The table lists the densities of states near the Fermi level of 11 crystals that contain aluminium, as calculated with PBEsol in FLEUR. Relaxation of the crystal structures had been carried out with PBE before these calculations. The mean atomic mass listed in the table is obtained from the formula alone.

| crystal | structure | mean atomic mass (u) | DOS within 0.2 eV of the Fermi level (states/eV per atom) |
|---|---|---|---|
| AlCu | P-1 | 45 | 0.22 |
| CaAl2In2 | Imm2 | 65 | 0.31 |
| Al3Ag | C2/m | 47 | 0.32 |
| AlP | rock salt | 29 | 0.34 |
| LuAl3 | Cu3Au type | 64 | 0.34 |
| NbAlTe2 | P-3m1 | 94 | 0.39 |
| Al3CoNiAg | P3m1 | 51 | 0.45 |
| AlCo | P2_13 | 43 | 0.82 |
| Al2FeRu | P4/mmm | 53 | 0.94 |
| La3Al | P6_3/mmc | 111 | 1.22 |
| AlCoNi2 | R3m | 51 | 1.23 |

The density of states near the Fermi level ranges from 0.22 states/eV per atom for AlCu to 1.23 states/eV per atom for AlCoNi2. No clear relation between the mean atomic mass and the density of states near the Fermi level is apparent in this table.